# Mean nearest-neighbour distance, Young's modulus and Poisson's ratio calculated for crystals of space group Pmm2 that contain selenium

Calculations with Stillinger-Weber, run in LAMMPS, gave the mean nearest-neighbour distance, Young's modulus and Poisson's ratio of 17 crystals of space group Pmm2 that contain selenium, which are listed in the table.

| crystal | mean nearest-neighbour distance (Å) | Young's modulus (GPa) | Poisson's ratio |
|---|---|---|---|
| Zn3CdTe2SeS | 2.50 | 78.8 | 0.3079 |
| Cd3TeSeS | 2.60 | 72.1 | 0.2648 |
| Cd6Te2SeS3 | 2.60 | 72.9 | 0.2642 |
| Cd4TeSe3 | 2.64 | 69.6 | 0.2688 |
| ZnCd2TeSeS | 2.54 | 76.7 | 0.2831 |
| Zn2Hg2SeS3 | 2.42 | 62.1 | 0.3525 |
| Zn4TeSe3 | 2.49 | 84.0 | 0.3077 |
| Cd8Te7Se | 2.76 | 54.1 | 0.2942 |
| Zn2Cd2Te2SeS | 2.52 | 71.7 | 0.3027 |
| Cd4Hg4Te6SeS | 2.68 | 48.1 | 0.3216 |
| Zn3CdTeSe2S | 2.46 | 88.8 | 0.2933 |
| Cd2Hg2Te2SeS | 2.63 | 53.6 | 0.3170 |
| CdHgSeS | 2.56 | 72.6 | 0.2922 |
| Hg4TeSe3 | 2.66 | 46.3 | 0.3417 |
| Zn3HgSe2S2 | 2.41 | 79.5 | 0.3237 |
| Cd8Te6SeS | 2.69 | 57.8 | 0.2884 |
| Zn4Te3Se | 2.55 | 68.0 | 0.3219 |

Of the crystals in the table, Cd8Te7Se had the largest mean nearest-neighbour distance, at 2.76 Å, and Zn3HgSe2S2 the smallest mean nearest-neighbour distance, at 2.41 Å. Across the table, the Young's modulus was generally lower for crystals whose mean nearest-neighbour distance was larger. Cd6Te2SeS3 did not follow this tendency. Its mean nearest-neighbour distance was larger than that of Zn2Hg2SeS3 (2.60 Å against 2.42 Å), yet its Young's modulus was higher, at 72.9 GPa against 62.1 GPa. A nearly equal mean nearest-neighbour distance did not mean a similar Young's modulus: Zn2Hg2SeS3 (2.42 Å) and Zn3HgSe2S2 (2.41 Å) gave a Young's modulus of 62.1 GPa and 79.5 GPa, respectively. For Zn4TeSe3 2.49 Å, Cd4TeSe3 2.64 Å, Hg4TeSe3 2.66 Å, which differed only in one element taken from further down the same group, the mean nearest-neighbour distance rose at each step.